### Calculated substitution energy and distance to the site's neighbours of oxygen-doped crystals

I calculated the substitution energy and distance to the site's neighbours for 9 oxygen-doped crystals with r2SCAN, using the unnamed code, and list the results below.

| crystal | crystal structure | defect | substitution energy (eV) | mean distance to neighbours (Å) |
|---|---|---|---|---|
| AcN | wurtzite | O-doped, cell of 48 atoms | -3.4 | 2.5549 |
| Li3N | P6/mmm | O-doped, cell of 32 atoms | -2.7 | 2.0831 |
| WN | wurtzite | O-doped, cell of 36 atoms | -2.0 | 2.1127 |
| CdSiN2 | Pna2_1 | O-doped, cell of 32 atoms | -1.3 | 1.7389 |
| V3GeN | Cmcm | O-doped, cell of 30 atoms | -0.8 | 2.0308 |
| Ge3As4 | P31c | O-doped, cell of 28 atoms | -0.7 | 2.0243 |
| AlN | zinc blende | O-doped, cell of 54 atoms | -0.5 | 1.9592 |
| Cu2ZnSnS4 | I-42m | O-doped, cell of 32 atoms | -0.4 | 2.1304 |
| Cu4SnP10 | R3m | O-doped, cell of 30 atoms | -0.1 | 2.3751 |

The substitution energy is highest for O-doped Cu4SnP10 and lowest for O-doped AcN. For these crystals, substitution energy and distance to the site's neighbours appear unrelated. I find a mean substitution energy of -1.8 eV for the 6 crystals that contain nitrogen and of -0.4 eV for the remainder. The energies below are for neutral defects, taking the pure elements as the source and sink of the exchanged atoms.